The table covers 9 point defects in crystals that contain arsenic. For each one it lists the change in volume per atom and substitution energy, as calculated in VASP with PBEsol.

| crystal | crystal structure | defect | change in volume (%) | substitution energy (eV) |
|---|---|---|---|---|
| Al2GaAsP2 | P3m1 | Hg-doped, cell of 24 atoms | 1.33 | 1.92 |
| Al2AsP | R3m | Sn-doped, cell of 28 atoms | 1.57 | 1.80 |
| GaAlAs2 | P3m1 | Si-doped, cell of 36 atoms | 0.01 | 1.60 |
| Al4As3P | R3m | Sn-doped, +3% biaxial strain in the (0001) plane, cell of 32 atoms | 0.17 | 1.38 |
| AlIn2Sb2As | P3m1 | Mg-doped, +2% biaxial strain in the (0001) plane, cell of 24 atoms | 0.44 | 0.14 |
| Al2In2Sb3As | Pmm2 | Mg-doped, cell of 32 atoms | -0.47 | -0.02 |
| Pd2As | P-62m | P-doped, cell of 27 atoms | -0.76 | -0.21 |
| TaCd2SbAs4 | Pmm2 | S-doped, cell of 32 atoms | -2.11 | -0.65 |
| InNi6As | P4/mmm | Al-doped, cell of 32 atoms | -1.61 | -1.39 |

If we sort the table by change in volume per atom, Sn-doped Al2AsP comes out on top with 1.57 % and S-doped TaCd2SbAs4 at the bottom with -2.11 %. On the whole, substitution energy and change in volume per atom move in the same direction here. Crystals with a higher substitution energy mostly show a larger change in volume per atom. A counterexample is Si-doped GaAlAs2, which has a higher substitution energy than Mg-doped AlIn2Sb2As (1.60 eV against 0.14 eV) and still a change in volume per atom that is smaller (0.01 % against 0.44 %). The mean change in volume per atom is 0.51 % for the 6 crystals that contain aluminium and -1.49 % for all the others.

All defects here are neutral. Their energies refer to atoms exchanged with the pure elements.